**A computational survey of Debye temperature and elastic constant C12 in crystals of three elements**

Using SevenNet 0.13.0 at the SevenNet-l3i5 level, we have calculated the Debye temperature and elastic constant C12 of 8 crystals of three elements. The results are collected in the table below. The mean atomic mass listed in the table is obtained from the composition alone and not from the calculations.

```
crystal	elastic Debye temperature (K)	C12 (GPa)	mean atomic mass (u)
Hg4TeSe3 (P3m1)	126	35.08	145.86
LuTeF (R-3m)	198	50.18	107.19
Ru2SiAs (Heusler)	191	190.58	76.29
Cs2TaCl6 (Fm-3m)	93	7.59	73.27
Zn2SeS (P3m1)	276	50.10	60.45
AlInS3 (R32)	331	73.05	47.60
Sc3GaN4 (P-43m)	490	128.58	32.58
Ti4C3N (Pm-3m)	884	125.11	30.19
```

In broad terms, the Debye temperature tends to be lower where the mean atomic mass is higher. LuTeF and Cs2TaCl6 run counter to this tendency. The mean atomic mass of LuTeF (107.19 u) exceeds that of Cs2TaCl6 (73.27 u), whereas the Debye temperature of LuTeF (198 K) is higher than that of Cs2TaCl6 (93 K). Across the table, the Debye temperature spans from 93 K in Cs2TaCl6 up to 884 K in Ti4C3N.